The table lists the outward shift of the neighbours and maximum shift of a host atom of 8 silver vacancies. All values were calculated with EAM in LAMMPS.

```
crystal   crystal structure                                                      defect  mean outward shift of neighbours (Å)  max. shift of a host atom (Å)
AlCu6Ag7                 Pm  Ag vacancy (next to 8 Ag, 2 Al and 2 Cu), cell of 27 atoms                                -0.055                           0.11
Al6Ag                  C2/m                                Ag vacancy, cell of 27 atoms                                -0.079                           0.10
AgAu2                  Immm                                Ag vacancy, cell of 26 atoms                                -0.037                           0.09
AgAu3                  C2/m                                Ag vacancy, cell of 35 atoms                                -0.050                           0.08
Ag7Au                  Pmm2                  Ag vacancy (site 1 of 7), cell of 31 atoms                                -0.037                           0.07
AgAu                   R-3m                                Ag vacancy, cell of 31 atoms                                -0.043                           0.06
Ti6AgAu               Fm-3m                                Ag vacancy, cell of 31 atoms                                -0.044                           0.04
Ag                 P6_3/mmc                  Ag vacancy (site 2 of 2), cell of 35 atoms                                -0.010                           0.01
```

The outward shift of the neighbours spans from -0.079 Å for the Ag vacancy in Al6Ag to -0.010 Å for the Ag vacancy in Ag. A larger outward shift of the neighbours usually goes with a smaller maximum shift of a host atom in this table. Not all pairs follow the trend. The Ag vacancy in AgAu2 has a larger outward shift of the neighbours than the Ag vacancy in Ti6AgAu (-0.037 Å vs. -0.044 Å). Its maximum shift of a host atom is larger, though: 0.09 Å vs. 0.04 Å.